The values of maximum atomic spin moment and degree of spin polarisation near the Fermi level shown here for 6 crystals of space group R-3 that contain oxygen were obtained from calculations with PBEsol, run in VASP 6.6.1. Before these calculations, all structures were relaxed with PBE. The mean atomic mass in the table comes from the formula of each crystal rather than from the calculations.

```json
[
  {"crystal": "Na2NiO6", "max. spin moment of an atom (μB)": 0.534, "degree of spin polarisation (%)": 24, "mean atomic mass (u)": 22},
  {"crystal": "NbCu2BiO6", "max. spin moment of an atom (μB)": 0.516, "degree of spin polarisation (%)": 81, "mean atomic mass (u)": 52},
  {"crystal": "LaTiO3", "max. spin moment of an atom (μB)": 0.730, "degree of spin polarisation (%)": 95, "mean atomic mass (u)": 47},
  {"crystal": "VMnB2O6", "max. spin moment of an atom (μB)": 4.202, "degree of spin polarisation (%)": 100, "mean atomic mass (u)": 22},
  {"crystal": "TiFeO3", "max. spin moment of an atom (μB)": 3.567, "degree of spin polarisation (%)": 100, "mean atomic mass (u)": 30},
  {"crystal": "MgFeO3", "max. spin moment of an atom (μB)": 1.704, "degree of spin polarisation (%)": 100, "mean atomic mass (u)": 26}
]
```

On the whole, maximum atomic spin moment and degree of spin polarisation near the Fermi level rise together in this table: where the maximum atomic spin moment is larger, the degree of spin polarisation near the Fermi level is mostly higher too. A departure from this pattern is seen for Na2NiO6 and NbCu2BiO6. Their maximum atomic spin moments are 0.534 μB and 0.516 μB, so Na2NiO6 has the larger maximum atomic spin moment, but the degrees of spin polarisation near the Fermi level are 24 % and 81 %, so the degree of spin polarisation near the Fermi level of Na2NiO6 is lower.